# Defect formation energy and maximum gap near the Fermi level for a set of point defects in crystals that contain oxygen

Calculations with PBEsol in GPAW provided the defect formation energy and maximum gap near the Fermi level of 8 point defects in crystals that contain oxygen, which are summarized in the table below.

\begin{tabular}{lrrrr}
\hline
crystal & crystal structure & defect & defect formation energy (eV) & max. gap near the Fermi level (eV) \\
\hline
Y2O3 & P-3m1 & O interstitial, cell of 31 atoms & 0.34 & 3.92 \\
ScAl2InO6 & R3 & Al-on-In antisite, cell of 40 atoms & -3.08 & 3.72 \\
LuScTa2O8 & P2 & O vacancy (next to 1 Lu, 1 Sc and 1 Ta), cell of 23 atoms & 6.84 & 2.80 \\
MgZnGe2O6 & R3 & Zn-on-Ge antisite (site 1 of 2), cell of 40 atoms & 4.49 & 2.64 \\
ZnCdW2O8 & P2 & O vacancy (site 4 of 4), cell of 23 atoms & 4.59 & 1.65 \\
Nb2O5 & – & Nb vacancy (5-fold site), sheet, cell of 27 atoms & 4.72 & 1.62 \\
SnPbO3 & R3c & Sn-on-Pb antisite, cell of 30 atoms & 0.23 & 1.01 \\
MgZnCdO3 & Cmc2\_1 & Zn-on-Cd antisite, cell of 24 atoms & -0.75 & 0.97 \\
\hline
\end{tabular}

Among these crystals, the O interstitial in Y2O3 has the largest maximum gap near the Fermi level (3.92 eV), while the Zn-on-Cd antisite in MgZnCdO3 has the smallest (0.97 eV). The defect formation energy does not follow the maximum gap near the Fermi level in any evident way for this set of crystals.

The defects are treated as neutral. Atoms added or removed are exchanged with the pure elements, and the energies are given on that basis.